**Densities of states near the Fermi level across crystals that contain germanium**

We run r2SCAN calculations in VASP on 15 crystals that contain germanium and collect their densities of states near the Fermi level in the table below. The structures we start from come out of an earlier relaxation with PBEsol, not with the method used here. We work out the mean atomic mass from the formula, so it isn't a result of the calculations.

| crystal | DOS within 0.2 eV of the Fermi level (states/eV per atom) | mean atomic mass (u) |
|---|---|---|
| Ni3PtSi2Ge2 (Pm) | 0.27 | 71.57 |
| Zr4Ge3Sn (P3m1) | 0.55 | 87.69 |
| NiPtSiGe (Pmc2_1) | 0.23 | 88.62 |
| MgMnGe (P4/nmm) | 0.50 | 50.62 |
| Cd3Ni4Ge3 (P2/m) | 0.33 | 78.99 |
| Ba2Si3Ge (Imm2) | 0.30 | 71.92 |
| CoPtGe2 (P2_1) | 0.42 | 99.82 |
| Co3Ge2S2 (R-3m) | 0.30 | 55.17 |
| Fe6RuGe (P4/mmm) | 0.70 | 63.60 |
| Ru2SiGe (Pmc2_1) | 0.67 | 75.71 |
| Si2GeC (P-4m2) | 0.06 | 35.20 |
| TiTaSi2Ge2 (F222) | 0.26 | 71.71 |
| VGeSn (Fdd2) | 0.28 | 80.76 |
| Hg2Ge (I4_1/amd) | 0.43 | 157.94 |
| Pt6Si2Ge (P-62m) | 0.19 | 144.36 |

The density of states near the Fermi level runs from 0.06 states/eV per atom for Si2GeC up to 0.70 states/eV per atom for Fe6RuGe. In this table, mean atomic mass and density of states near the Fermi level don't track each other in any clear way. We get a mean density of states near the Fermi level of 0.28 states/eV per atom for the 7 crystals that contain silicon and 0.44 states/eV per atom for all the others. The mean atomic mass doesn't separate Zr4Ge3Sn from NiPtSiGe (87.69 u against 88.62 u), but the density of states near the Fermi level does: 0.55 states/eV per atom against 0.23 states/eV per atom.